Table of shear modulus, elastic constant C13 and elastic constant C12 for crystals that contain silver

This table holds calculated shear modulus, elastic constant C13 and elastic constant C12 for 20 crystals that contain silver. The calculations used PET-OMat-S and were run in UPET.

| crystal | structure | shear modulus (GPa) | C13 (GPa) | C12 (GPa) |
|---|---|---|---|---|
| Co5Ni4Ag | P3m1 | 73.8 | 99.97 | 144 |
| Ni3AgN | Pm-3m | 63.2 | 134.28 | 134 |
| MnAl2Ag | P4/mmm | 57.7 | 70.09 | 58 |
| Al4Ni3Ag | P4/mmm | 55.8 | 115.81 | 114 |
| Lu2AgGe2 | P4/mbm | 53.8 | 47.86 | 64 |
| Y2AgGe2 | P4/mbm | 46.0 | 57.71 | 59 |
| Zr3Ag4Ge2 | P-62m | 45.8 | 103.25 | 65 |
| TaAl2Ag | I4/mmm | 44.0 | 100.64 | 72 |
| CoCu4Ag2Rh | P4/nmm | 39.5 | 127.10 | 93 |
| CdNi2Ag2Ge | P-6m2 | 31.2 | 75.57 | 101 |
| Sr2AgAuAs2 | P-6m2 | 29.1 | 26.81 | 48 |
| Co3Ag3Sn2 | R-3m | 24.8 | 57.89 | 91 |
| AgGaS2 | P-4m2 | 22.7 | 51.78 | 29 |
| NiAgAu4Sn6 | P3m1 | 20.1 | 52.55 | 62 |
| Ag2F | CdI2 type | 19.0 | 68.77 | 55 |
| LiIn2AgS4 | I-4 | 17.0 | 36.43 | 35 |
| AgAu2Sn | P4/mmm | 16.2 | 80.91 | 83 |
| NaAg2PS4 | I-42m | 15.5 | 32.83 | 34 |
| LiAg2PS4 | I-42m | 14.3 | 38.54 | 32 |
| Ag3AuCl4 | I4/mmm | 5.0 | 33.21 | 57 |

At the top of the elastic constant C13 range is Ni3AgN with 134.28 GPa, and at the bottom is Sr2AgAuAs2 with 26.81 GPa. Where the elastic constant C12 is higher, the elastic constant C13 is mostly higher too. The tendency does not hold for Lu2AgGe2 and Ag2F. With 64 GPa against 55 GPa, Lu2AgGe2 has the higher elastic constant C12, but its elastic constant C13, 47.86 GPa, is lower than that of Ag2F, 68.77 GPa. The elastic constant C12 hardly differs between Lu2AgGe2 (64 GPa) and Zr3Ag4Ge2 (65 GPa), while the elastic constant C13 does: 47.86 GPa against 103.25 GPa. Averaged over the 4 crystals that contain sulfur, the elastic constant C13 is 39.89 GPa. For the rest it is 78.28 GPa.